The following table reports the work function, density of states near the Fermi level and surface energy of 7 films with (111) faces. All values were computed at the r2SCAN level with VASP 6.6.1.

```
crystal        crystal structure    film  work function (eV)  DOS within 0.2 eV of the Fermi level (states/eV per atom)  surface energy (J/m²)
Ru(111)                      fcc   6.5 Å                 5.0                                                       0.93                  2.409
Cr(111)                      bcc   4.9 Å                 4.2                                                       1.18                  3.809
Pd(111)                      fcc   8.9 Å                 5.3                                                       2.28                  1.556
Rb2SbCl6(111)              Fm-3m   5.8 Å                 5.2                                                       0.39                  0.083
CdPt3(111)            Cu3Au type  11.5 Å                 5.0                                                       0.94                  1.346
V(111)                       bcc   3.4 Å                 4.2                                                       0.92                  2.723
Ni(111)                      fcc  10.2 Å                 4.8                                                       1.03                  2.101
```

In general, a larger work function is accompanied by a lower surface energy. Not all crystals follow this pattern. The work function is larger for Ru(111) (5.0 eV) than for Ni(111) (4.8 eV), whereas the surface energy of Ru(111) (2.409 J/m²) is higher than that of Ni(111) (2.101 J/m²).